The following table gives calculated values for the surface energy, mean nearest-neighbour distance and density of states near the Fermi level of 9 films that contain tellurium. All values come from PBEsol calculations performed in VASP 6.6.1.

```json
[
  {"crystal": "CrFeTe2(11-20)", "crystal structure": "P-3m1", "film": "4.0 Å", "surface energy (J/m²)": 0.61, "mean nearest-neighbour distance (Å)": 2.5803, "DOS within 0.2 eV of the Fermi level (states/eV per atom)": 1.318},
  {"crystal": "Rh3Te2(100)", "crystal structure": "Cmcm", "film": "5.5 Å", "surface energy (J/m²)": 1.06, "mean nearest-neighbour distance (Å)": 2.5810, "DOS within 0.2 eV of the Fermi level (states/eV per atom)": 1.034},
  {"crystal": "ZnNiAs2Te2(100)", "crystal structure": "Pmn2_1", "film": "6.5 Å", "surface energy (J/m²)": 0.43, "mean nearest-neighbour distance (Å)": 2.4164, "DOS within 0.2 eV of the Fermi level (states/eV per atom)": 0.750},
  {"crystal": "Pt2TeS(010)", "crystal structure": "P2_1/m", "film": "3.8 Å", "surface energy (J/m²)": 0.72, "mean nearest-neighbour distance (Å)": 2.2818, "DOS within 0.2 eV of the Fermi level (states/eV per atom)": 0.584},
  {"crystal": "ZnCoTe2(10-10)", "crystal structure": "P-3m1", "film": "7.3 Å", "surface energy (J/m²)": 0.37, "mean nearest-neighbour distance (Å)": 2.5805, "DOS within 0.2 eV of the Fermi level (states/eV per atom)": 0.556},
  {"crystal": "TeSe(110)", "crystal structure": "P4/mmm", "film": "11.6 Å", "surface energy (J/m²)": 0.20, "mean nearest-neighbour distance (Å)": 2.8652, "DOS within 0.2 eV of the Fermi level (states/eV per atom)": 0.520},
  {"crystal": "CuAuTe(010)", "crystal structure": "Cmcm", "film": "4.4 Å", "surface energy (J/m²)": 0.26, "mean nearest-neighbour distance (Å)": 2.5415, "DOS within 0.2 eV of the Fermi level (states/eV per atom)": 0.326},
  {"crystal": "GeSb2Te4(10-11)", "crystal structure": "R-3m", "film": "11.0 Å", "surface energy (J/m²)": 0.35, "mean nearest-neighbour distance (Å)": 2.8405, "DOS within 0.2 eV of the Fermi level (states/eV per atom)": 0.260},
  {"crystal": "In3TeSeS(11-20)", "crystal structure": "P3m1", "film": "6.2 Å", "surface energy (J/m²)": 0.32, "mean nearest-neighbour distance (Å)": 2.7200, "DOS within 0.2 eV of the Fermi level (states/eV per atom)": 0.192}
]
```

Of all the entries, CrFeTe2(11-20) shows the highest density of states near the Fermi level (1.318 states/eV per atom) and In3TeSeS(11-20) the lowest (0.192 states/eV per atom). As a rule, those crystals whose surface energy is higher also have a density of states near the Fermi level that is higher. An exception is GeSb2Te4(10-11) compared with TeSe(110). Its surface energy is higher: 0.35 J/m² versus 0.20 J/m². Its density of states near the Fermi level is lower: 0.260 states/eV per atom versus 0.520 states/eV per atom.